### Computed transverse speed of sound, elastic constant C13 and elastic constant C11 for crystals of space group I-4m2

For 12 crystals of space group I-4m2, the transverse speed of sound, elastic constant C13 and elastic constant C11 were calculated with PET-OMat-S in UPET. The results are given in the following table.

```
crystal     transverse speed of sound (km/s)  C13 (GPa)  C11 (GPa)
Hg5TeSe4                               1.387      33.30      64.02
CdHg4S5                                1.608      42.54      78.47
Mg5TeSe4                               2.092      36.01      65.68
Ga3In2As4P                             2.539      41.10     105.35
Ge4Sn                                  2.553      35.32      99.45
Mg5TeS4                                2.639      41.41      78.74
CoCuRhMo                               2.719     176.94     286.48
ZrHfO4                                 2.824     132.33     337.78
YCoAgB2                                3.226     104.24     205.70
MnFeCo2                                3.410      81.73     201.60
TiNbCoSi2                              3.423     107.20     268.32
AlGa2P2N                               3.858      67.74     185.64
```

At 3.858 km/s, the transverse speed of sound of AlGa2P2N is the highest in this set. That of Hg5TeSe4, at 1.387 km/s, is the lowest. The data indicate that transverse speed of sound and elastic constant C11 tend to increase together. A higher transverse speed of sound is mostly accompanied by a higher elastic constant C11. One exception is AlGa2P2N, compared with CoCuRhMo. Although the transverse speed of sound of AlGa2P2N is higher (3.858 km/s against 2.719 km/s), its elastic constant C11 (185.64 GPa) is lower than that of CoCuRhMo (286.48 GPa).